**Results for crystals that contain silicon: minimum direct gaps**

The following 7 crystals that contain silicon were calculated with revPBE in PySCF 2.15.1, and the table gives their minimum direct gaps. Geometry relaxation had been carried out with PBEsol and was not repeated here. Unlike the other columns, the mean atomic mass is obtained from the formula and not computed.

```
crystal,structure,mean atomic mass (u),minimum direct gap (eV)
TiSiC2,P-4m2,25,0.4
SiGe,P-6m2,50,0.7
Si5PbN8,F-43m,33,2.6
LaTaSi2O8,I-4m2,42,3.2
SiC,wurtzite,20,4.3
SiO2,I4_1/amd,20,6.7
SiO2,P3_121,20,6.7
```

Splitting the table by whether the crystals contain oxygen gives mean minimum direct gaps of 5.5 eV for those 3 crystals and 2.0 eV for the others. A larger minimum direct gap mostly goes with a lower mean atomic mass in this set. A counterexample is LaTaSi2O8 against TiSiC2: its minimum direct gap is larger (3.2 eV against 0.4 eV), but its mean atomic mass of 42 u is higher than the 25 u of TiSiC2.